The following table collects calculated ionisation energy, surface energy and band gap for 7 films with (001) faces. We obtain them with PBEsol in GPAW 26.7.0.

\begin{tabular}{lrrrrr}
\hline
crystal & crystal structure & film & ionisation energy (eV) & surface energy (J/m²) & band gap (eV) \\
\hline
NaAsF6(001) & Fm-3m & 8.1 Å & 9.840 & 0.078 & 5.284 \\
KCl(001) & rock salt & 9.4 Å & 6.235 & 0.130 & 5.020 \\
PtS2(001) & Pnnm & 7.4 Å & 4.737 & 0.219 & 0.354 \\
CaF2(001) & Pnma & 3.5 Å & 9.075 & 0.299 & 7.494 \\
CdS2(001) & Pa-3 & 9.4 Å & 4.960 & 0.331 & 0.997 \\
MgGeO3(001) & C2/m & 18.7 Å & 6.408 & 0.670 & 2.579 \\
TaAlO4(001) & C2/m & 12.3 Å & 6.896 & 0.896 & 3.819 \\
\hline
\end{tabular}

Of all entries, NaAsF6(001) has the highest ionisation energy, at 9.840 eV, and PtS2(001) the lowest ionisation energy, at 4.737 eV. The band gap and the ionisation energy tend to rise together: a larger band gap usually comes with a higher ionisation energy. KCl(001) runs against this tendency: its band gap is larger than that of MgGeO3(001) (5.020 eV against 2.579 eV), yet its ionisation energy is lower (6.235 eV against 6.408 eV).